**Table of band gaps for crystals that contain lutetium**

This table holds band gaps for 8 crystals that contain lutetium. The values come from PBE0 calculations in VASP 6.6.1. Before these calculations, each structure was relaxed with PBEsol. The column for mean atomic mass is derived from the formula alone.

| crystal | structure | mean atomic mass (u) | band gap (eV) |
|---|---|---|---|
| Lu4PN3 | Pm-3m | 96.6 | 0.602 |
| LuNiBi | half-Heusler | 147.5 | 0.889 |
| LuYNi2Sb2 | P-4m2 | 104.1 | 1.158 |
| LuCuS2 | P3m1 | 75.7 | 2.994 |
| LuVO4 | I4_1/a | 48.3 | 4.884 |
| LuVO4 | I4_1/amd | 48.3 | 5.206 |
| Lu3GaO6 | R3 | 69.1 | 6.667 |
| LuF3 | ReO3 type | 58.0 | 9.710 |

Crystals with a higher mean atomic mass mostly have a smaller band gap. One exception: Lu3GaO6 has a higher mean atomic mass than LuVO4 (I4_1/a) (69.1 u against 48.3 u), while its band gap is larger (6.667 eV against 4.884 eV).